## Crystals of space group Pmm2 that contain tellurium compared by lattice parameter a, formation energy and density

The table below lists the lattice parameter a, formation energy and density of 14 crystals of space group Pmm2 that contain tellurium. All values were calculated with rVV10 in the unnamed code.

| crystal | a (Å) | formation energy (eV/atom) | density (g/cm³) |
|---|---|---|---|
| ReMo3Te8 | 3.56 | -0.073 | 7.80 |
| WMo3Te8 | 3.60 | -0.128 | 7.76 |
| PtMo3Te8 | 3.61 | -0.096 | 7.74 |
| TiWMo2Te8 | 3.63 | -0.192 | 7.43 |
| Mo3SnTe8 | 3.66 | -0.029 | 6.99 |
| TiReMo2Te8 | 3.66 | -0.148 | 7.47 |
| TiTaMo2Te8 | 3.67 | -0.259 | 7.31 |
| TiPtMo2Te8 | 3.67 | -0.180 | 7.46 |
| TiNbMo2Te8 | 3.67 | -0.290 | 6.87 |
| WTe3O12 | 3.80 | -0.997 | 6.36 |
| KSbTeS | 4.31 | -0.477 | 4.20 |
| Cd4Te2SeS | 4.31 | -0.370 | 6.27 |
| NaSbTeS | 4.31 | -0.510 | 4.59 |
| TlSbTeSe | 4.43 | -0.144 | 7.12 |

Crystals with a higher formation energy mostly have a higher density as well, though this is a tendency and not a strict rule. Compare Mo3SnTe8 with TiReMo2Te8. Although Mo3SnTe8 has the higher formation energy (-0.029 eV/atom versus -0.148 eV/atom), its density of 6.99 g/cm³ is lower than the 7.47 g/cm³ of TiReMo2Te8. Mo3SnTe8 has the highest formation energy in the table (-0.029 eV/atom), and WTe3O12 the lowest (-0.997 eV/atom).